Density of states near the Fermi level and defect formation energy of point defects in crystals that contain lithium

Using r2SCAN as implemented in GPAW, the density of states near the Fermi level and defect formation energy of 14 point defects in crystals that contain lithium were calculated. The results are shown below.

| crystal | crystal structure | defect | DOS within 0.4 eV of the Fermi level (states/eV per atom) | defect formation energy (eV) |
|---|---|---|---|---|
| LiZn2Ru | Heusler | Zn vacancy, cell of 31 atoms | 0.53 | 2.131 |
| LiNi2P2 | I4/mmm | Ni vacancy, cell of 24 atoms | 0.50 | 1.217 |
| Li3TlTe3 | Pm-3m | Tl vacancy, cell of 27 atoms | 0.45 | 1.602 |
| LiPd2Ge | Heusler | Pd vacancy, cell of 31 atoms | 0.38 | 0.626 |
| Na2Li4HgPb | P4/mmm | Hg vacancy, cell of 31 atoms | 0.37 | 1.252 |
| Li5Tl2 | R-3m | Li vacancy (site 2 of 3), cell of 27 atoms | 0.35 | 0.948 |
| Li2GaRh | F-43m | Rh vacancy, cell of 31 atoms | 0.33 | 1.322 |
| Li2CdPd | Heusler | Pd vacancy, cell of 31 atoms | 0.32 | 1.176 |
| Li3Pb | Fm-3m | Pb vacancy, cell of 31 atoms | 0.31 | 1.567 |
| Li2InAg | F-43m | Li-on-In antisite, cell of 32 atoms | 0.30 | 0.865 |
| LiIn | CsCl type | In-on-Li antisite, cell of 32 atoms | 0.29 | 0.391 |
| Li2Ga | Cmcm | Li vacancy (14-fold site), cell of 35 atoms | 0.24 | 0.255 |
| LiBeCuIr | F-43m | Be-on-Ir antisite, cell of 32 atoms | 0.24 | 1.161 |
| NaLiGa8 | C2/m | Li interstitial, cell of 31 atoms | 0.18 | -0.097 |

Among these crystals, the Zn vacancy in LiZn2Ru has the highest density of states near the Fermi level, at 0.53 states/eV per atom, and the Li interstitial in NaLiGa8 the lowest, at 0.18 states/eV per atom. The defect formation energy and the density of states near the Fermi level tend to rise together: a higher defect formation energy usually comes with a higher density of states near the Fermi level. The Pb vacancy in Li3Pb goes against this trend. Its defect formation energy is higher than that of the Pd vacancy in LiPd2Ge, 1.567 eV against 0.626 eV. Yet its density of states near the Fermi level is lower, 0.31 states/eV per atom against 0.38 states/eV per atom. Averaged over the 3 crystals that contain gallium, the density of states near the Fermi level is 0.25 states/eV per atom, compared with 0.37 states/eV per atom for the rest.

The energies listed are for neutral defects, where atoms are exchanged with the pure elements.